## Table of volume per atom, density of states near the Fermi level and formation energy for a set of crystals that contain arsenic

This report covers 8 crystals that contain arsenic. Their volume per atom, density of states near the Fermi level and formation energy were obtained from PBEsol calculations carried out in VASP 6.6.1 and are given in the following table. It should be stated that the mean atomic mass follows from the formula alone and is not a calculated quantity.

| crystal | structure | volume per atom (Å³) | mean atomic mass (u) | DOS within 0.2 eV of the Fermi level (states/eV per atom) | formation energy (eV/atom) |
|---|---|---|---|---|---|
| InPt5As | P4/mmm | 16.18 | 166.4 | 0.168 | −0.35 |
| CaHgAs | P6_3/mmc | 23.46 | 105.2 | 0.401 | −0.57 |
| Ag4AsBr | R-3m | 21.34 | 97.7 | 0.171 | 0.09 |
| GdMn2AlAs | I4mm | 16.44 | 73.8 | 0.680 | −0.45 |
| Zr2SiAs | Pmn2_1 | 17.92 | 71.4 | 0.442 | −0.95 |
| CoAs2 | Pnnm | 15.03 | 69.6 | 0.309 | −0.37 |
| ZnSbAsO | P4/nmm | 16.70 | 69.5 | 0.147 | −0.53 |
| RbFe2As2 | I4/mmm | 19.80 | 69.4 | 0.823 | −0.30 |

At the upper end of the range, Ag4AsBr reaches a formation energy of 0.09 eV/atom. At the lower end stands Zr2SiAs, with −0.95 eV/atom. The data do not show any evident connection between the density of states near the Fermi level and the formation energy. InPt5As and Ag4AsBr show that a similar density of states near the Fermi level need not imply a similar formation energy: their densities of states near the Fermi level are 0.168 states/eV per atom and 0.171 states/eV per atom, their formation energies −0.35 eV/atom and 0.09 eV/atom.